Listed here are 11 crystals of 5 elements with their Debye temperature, Young's modulus and maximum zone-centre phonon frequency without LO shift. The values come from calculations with MACE-MPA-0, run in MACE. Unlike the other columns, the mean atomic mass requires no calculation beyond the formula.

\begin{tabular}{lrrrr}
\hline
crystal & elastic Debye temperature (K) & mean atomic mass (u) & Young's modulus (GPa) & max. phonon at Γ, no LO shift (cm⁻¹) \\
\hline
ZnAu2SiSe2S2 (C2) & 167.3 & 89 & 35 & 397.9 \\
ZnAg2SiSe2S2 (C2) & 216.6 & 66 & 44 & 448.5 \\
AlGaCu2Te2Se2 (C2) & 236.5 & 80 & 59 & 299.2 \\
Ga12BiSb4AsP6 (Cm) & 265.4 & 75 & 70 & 336.3 \\
Zn3CdSiSnO8 (R3m) & 304.9 & 42 & 71 & 721.6 \\
LaYCu2Te2O2 (P4mm) & 245.4 & 80 & 71 & 418.0 \\
Li3ScMo2As2O14 (P-1) & 436.5 & 29 & 91 & 900.4 \\
KBaNbPbO6 (F-43m) & 455.0 & 57 & 184 & 730.2 \\
BaSrHfTaO6 (F-43m) & 421.4 & 68 & 194 & 696.4 \\
BaSrHfSnO6 (P4/mmm) & 483.1 & 62 & 225 & 732.9 \\
TaNbWAsP2 (Cm) & 454.1 & 99 & 316 & 308.6 \\
\hline
\end{tabular}

A higher maximum zone-centre phonon frequency without LO shift goes, on the whole, with a lower mean atomic mass. Against the trend, BaSrHfSnO6 combines a higher maximum zone-centre phonon frequency without LO shift than Zn3CdSiSnO8 (732.9 cm⁻¹ versus 721.6 cm⁻¹) with a higher mean atomic mass (62 u versus 42 u). Among the 6 crystals that contain oxygen, the maximum zone-centre phonon frequency without LO shift averages 699.9 cm⁻¹. The remaining crystals average 358.1 cm⁻¹. The maximum zone-centre phonon frequency without LO shift ranges from 299.2 cm⁻¹ for AlGaCu2Te2Se2 to 900.4 cm⁻¹ for Li3ScMo2As2O14.